## Log entry, crystals of space group R3m: maximum zone-centre phonon frequency without LO shift and heat capacity at 300 K

Below are calculated maximum zone-centre phonon frequency without LO shift and heat capacity at 300 K for 8 crystals of space group R3m. The method throughout is PBEsol, and the code is VASP.

| crystal | max. phonon at Γ, no LO shift (cm⁻¹) | isobaric heat capacity at 300 K (J/(K·mol of atoms)) |
|---|---|---|
| InBAs2 | 621 | 22.2 |
| ZnBeS2 | 574 | 20.7 |
| GePbTeSe | 153 | 24.9 |
| Al3InSb4 | 321 | 23.2 |
| GeSnSeS | 205 | 24.5 |
| Al3InAs4 | 371 | 22.6 |
| InBAsN | 945 | 18.7 |
| MgCdSe2 | 278 | 23.6 |

The maximum zone-centre phonon frequency without LO shift ranges from 153 cm⁻¹ for GePbTeSe up to 945 cm⁻¹ for InBAsN. On the whole, the heat capacity at 300 K goes down as the maximum zone-centre phonon frequency without LO shift goes up. Expect some exceptions. Take InBAs2 (maximum zone-centre phonon frequency without LO shift 621 cm⁻¹, heat capacity at 300 K 22.2 J/(K·mol of atoms)) and ZnBeS2 (maximum zone-centre phonon frequency without LO shift 574 cm⁻¹, heat capacity at 300 K 20.7 J/(K·mol of atoms)). The first has the higher maximum zone-centre phonon frequency without LO shift, but its heat capacity at 300 K is higher, which goes against the trend. Split the table in two: the 3 crystals that contain selenium average 212 cm⁻¹ in maximum zone-centre phonon frequency without LO shift, and the rest average 566 cm⁻¹.